Below are 7 films that contain germanium with their electron affinity, surface energy relative to the bulk and H2 and band gap, all computed at the PBE level using GPAW 26.7.0.

```
crystal         crystal structure              film  electron affinity (eV)  surface energy against bulk and H2 (J/m²)  band gap (eV)
SiGe2(100)                   C2/m  12.0 Å, H-capped                   3.473                                        0.3           0.95
SiGe(010)                    Pmm2  21.8 Å, H-capped                   3.691                                        0.2           0.77
Si2Ge3Sn(010)                Imm2   6.1 Å, H-capped                   3.464                                        0.2           0.87
Si4GeSn(010)                 Imm2   8.1 Å, H-capped                   3.618                                        0.2           0.89
Si3Ge(010)                 P2_1/m   3.9 Å, H-capped                   2.750                                        0.2           2.83
Si5Ge(11-20)                 P3m1   7.8 Å, H-capped                   3.489                                        0.2           1.24
Si2GeSn(11-20)                R3m   6.2 Å, H-capped                   3.359                                        0.1           1.42
```

- Crystals with a larger electron affinity tend to have a smaller band gap.
- Compare Si5Ge(11-20) and Si2Ge3Sn(010): Si5Ge(11-20) has the larger electron affinity, 3.489 eV against 3.464 eV, yet its band gap of 1.24 eV is larger than the 0.87 eV found for Si2Ge3Sn(010).
- Of all entries, SiGe(010) has the largest electron affinity, at 3.691 eV, and Si3Ge(010) the smallest, at 2.750 eV.